The density, formation energy and mean nearest-neighbour distance of 6 crystals of space group Pm were calculated with PBE+D3(BJ), using VASP, and are given in the table.

```json
[
  {"crystal": "Ta2W2Se7S", "density (g/cm³)": 8.96, "formation energy (eV/atom)": -0.712, "mean nearest-neighbour distance (Å)": 2.5305},
  {"crystal": "WMo3Se8", "density (g/cm³)": 7.56, "formation energy (eV/atom)": -0.532, "mean nearest-neighbour distance (Å)": 2.5397},
  {"crystal": "ReMoTeSeS2", "density (g/cm³)": 8.03, "formation energy (eV/atom)": -0.447, "mean nearest-neighbour distance (Å)": 2.4609},
  {"crystal": "Bi2Sb2Te3Se2S", "density (g/cm³)": 6.89, "formation energy (eV/atom)": -0.247, "mean nearest-neighbour distance (Å)": 2.8704},
  {"crystal": "SnPb3O4", "density (g/cm³)": 8.84, "formation energy (eV/atom)": -1.202, "mean nearest-neighbour distance (Å)": 2.2203},
  {"crystal": "HfPtTeSe3", "density (g/cm³)": 8.71, "formation energy (eV/atom)": -0.712, "mean nearest-neighbour distance (Å)": 2.5907}
]
```

Density spans from 6.89 g/cm³ for Bi2Sb2Te3Se2S to 8.96 g/cm³ for Ta2W2Se7S. A higher formation energy generally goes with a lower density here, though not in every case. Ta2W2Se7S and SnPb3O4 go against this: Ta2W2Se7S has the higher formation energy (-0.712 eV/atom against -1.202 eV/atom) but the higher density (8.96 g/cm³ against 8.84 g/cm³).